Calculated volume per atom and formation energy of crystals that contain magnesium

VASP calculations with PBE supplied the volume per atom and formation energy of the 9 crystals that contain magnesium tabulated below.

\begin{tabular}{lrrr}
\hline
crystal & structure & volume per atom (Å³) & formation energy (eV/atom) \\
\hline
MgCd2O3 & P3m1 & 15.43 & -1.52 \\
MgGa2N2F2 & F-43m & 12.60 & -1.13 \\
MgZnCd8Se10 & Pm & 28.88 & -0.68 \\
MgCd7O8 & R3m & 16.48 & -1.19 \\
MgCd2Se3 & P3m1 & 28.85 & -0.83 \\
Na3Mg3FeGe4 & P6\_3mc & 21.88 & -0.05 \\
Mg6Te3Se2S & P-62m & 23.28 & -1.00 \\
Mg4Zn3O7 & R3m & 9.85 & -2.11 \\
Li2MgSi2O6 & R-3 & 10.52 & -2.39 \\
\hline
\end{tabular}

In most cases, a crystal whose volume per atom is larger also has a higher formation energy. MgCd2Se3 runs against this tendency: its volume per atom of 28.85 Å³ is larger than that of Na3Mg3FeGe4 (21.88 Å³), yet its formation energy, -0.83 eV/atom, is lower than the -0.05 eV/atom of Na3Mg3FeGe4.